Electron affinity and band gap of films with (001) faces that contain germanium

The unnamed code was used with r2SCAN for all entries. The table holds electron affinity and band gap. It covers 12 films with (001) faces that contain germanium.

```
crystal          crystal structure             film  electron affinity (eV)  band gap (eV)
HfGeO4(001)                 I4_1/a           10.6 Å                    3.40          4.475
Ti2GeSnO8(001)                Immm            9.8 Å                    5.64          1.808
GeO2(001)                   rutile           10.2 Å                    5.88          1.361
ThGeO4(001)                 I4_1/a            5.7 Å                    2.48          4.418
GeN2(001)                     Pa-3            4.7 Å                    3.79          1.514
GeSnO4(001)                 P2_1/c           10.3 Å                    5.86          1.691
Ge(001)                    diamond  5.8 Å, H-capped                    2.97          2.300
SiGe(001)                     C2/c  4.8 Å, H-capped                    2.92          2.147
SrCoGe2O6(001)                C2/c            7.9 Å                    3.18          1.801
Al2Ga2GeO8(001)               C2/m            7.6 Å                    4.98          2.001
Ge2SnO6(001)                  C2/c           10.6 Å                    5.68          1.827
ZnGeO3(001)                   Pnma            7.5 Å                    5.30          2.012
```

The electron affinity and the band gap tend to move in opposite directions. A larger electron affinity usually comes with a smaller band gap. Ge2SnO6(001) and GeN2(001) break this trend. Ge2SnO6(001) has the larger electron affinity of the two, 5.68 eV against 3.79 eV. Yet its band gap is larger: 1.827 eV against 1.514 eV. A further exception follows. For ZnGeO3(001), the electron affinity is 5.30 eV. For SrCoGe2O6(001), it is 3.18 eV. So ZnGeO3(001) has the larger electron affinity. But the band gap of ZnGeO3(001) is larger, at 2.012 eV against 1.801 eV for SrCoGe2O6(001). Among these crystals, GeO2(001) has the largest electron affinity. ThGeO4(001) has the smallest one. The mean electron affinity is 5.73 eV for the 3 crystals that contain tin. It is 3.88 eV for the remaining ones.